### A comparison of defect formation energy, outward shift of the neighbours and maximum shift of a host atom across point defects in crystals that contain selenium

Calculations with PET-MAD-S 1.6 in UPET provide the defect formation energy, outward shift of the neighbours and maximum shift of a host atom of the 10 point defects in crystals that contain selenium shown in the table below.

| crystal | crystal structure | defect | defect formation energy (eV) | mean outward shift of neighbours (Å) | max. shift of a host atom (Å) |
|---|---|---|---|---|---|
| Pb3TeSe2 | P2/m | Te vacancy, cell of 23 atoms | 2.2 | −0.2 | 0.6 |
| CdPb3Se3S | R3m | Pb-on-Cd antisite, cell of 32 atoms | 0.1 | 0.1 | 0.1 |
| HgCdSe2 | R3m | Cd-on-Hg antisite, cell of 28 atoms | −1.0 | 0.0 | 0.0 |
| TaSe2 | – | Se vacancy, sheet, cell of 35 atoms | 1.9 | 0.4 | 0.5 |
| Sb4Te5Se | Cm | Sb vacancy (site 2 of 4), cell of 29 atoms | 1.2 | 0.1 | 0.3 |
| Cd3HgSe4 | Pm | Cd-on-Hg antisite, −1.2% biaxial strain in the (100) plane, cell of 32 atoms | −1.0 | 0.0 | 0.0 |
| GeSnSe4 | I-4 | Ge vacancy, +0.8% biaxial strain in the (001) plane, cell of 29 atoms | 2.1 | −0.6 | 0.9 |
| Ge2Sb2Se5 | – | Sb-on-Ge antisite, sheet, cell of 36 atoms | 0.1 | 0.1 | 0.5 |
| MgSn2Pb3Se6 | P3m1 | Se vacancy (site 5 of 6), cell of 35 atoms | 2.7 | −0.2 | 0.4 |
| Cd2TeSe | C222 | Cd-on-Te antisite, −3.6% biaxial strain in the (110) plane, cell of 32 atoms | 2.7 | −0.2 | 0.9 |

- Separating out the 4 crystals that contain cadmium gives a mean defect formation energy of 0.2 eV for this group and 1.7 eV for the others.
- The table shows a broad tendency for the defect formation energy to follow the maximum shift of a host atom: where the maximum shift of a host atom is larger, the defect formation energy is usually higher too.
- The Ge vacancy in GeSnSe4 departs from this tendency. Its maximum shift of a host atom is larger than that of the Se vacancy in MgSn2Pb3Se6 (0.9 Å against 0.4 Å), yet its defect formation energy is lower (2.1 eV against 2.7 eV).

All defects are taken to be neutral. Their energies are given for atoms exchanged with the pure elements.